The maximum atomic spin moments of 9 crystals of three elements follow. They were calculated with SIESTA, using WC. Before these calculations, the structures were relaxed with PBEsol. Unlike the other columns, the mean atomic mass follows from the formula.

| crystal | mean atomic mass (u) | max. spin moment of an atom (μB) |
|---|---|---|
| FeMo4S8 (F-43m) | 54 | 3.3 |
| ZnFeTe2 (P-4m2) | 94 | 3.1 |
| CrCuS2 (R3m) | 45 | 2.8 |
| LiVF3 (R-3) | 23 | 2.2 |
| CoNi6Pt (Fm-3m) | 76 | 1.9 |
| CrFe2B3 (Amm2) | 33 | 1.7 |
| Fe2SiGe (P-6m2) | 53 | 1.2 |
| Zr2TaCo3 (Cm) | 90 | 1.1 |
| Ta5V5N12 (P321) | 60 | 0.9 |

The mean atomic mass does not predict the maximum atomic spin moment here. No clear tendency is visible.